### Effective electron mass and density of crystals that contain sulfur

Calculations with rev-vdW-DF2 in VASP gave the effective electron mass and density of 17 crystals that contain sulfur, which are collected in the table.

```
crystal	electron mass (mₑ)	density (g/cm³)
Bi4Sb2Te3Se4S2 (P-1)	0.133	6.9
GeBi3SbS7 (P3m1)	0.225	5.9
Ge2SeS (Pm)	0.256	4.8
Sn3Se5S (P31m)	0.283	5.6
GePbS2 (Pmc2_1)	0.325	6.1
RuS2 (Pa-3)	0.348	6.1
WMo3S12 (P4)	0.369	3.7
Bi3SbS8 (Cm)	0.383	5.8
HfSnSeS3 (P3m1)	0.430	5.6
In5BiS9 (Cm)	0.443	5.1
W3MoSe7S (P3m1)	0.526	8.4
W2Mo2Te6SeS (Pm)	0.536	8.3
MnBiS3 (C2/m)	0.573	5.5
Ge2SbAsS5 (P3m1)	0.594	4.4
LuSBr (Pmmn)	0.600	5.8
MoSeS (Cm)	0.625	6.0
Zr2SeS3 (P3m1)	0.673	4.3
```

Of all entries, Zr2SeS3 has the largest effective electron mass (0.673 mₑ) and Bi4Sb2Te3Se4S2 the smallest (0.133 mₑ). Within this set, the effective electron mass gives no clear indication of the density.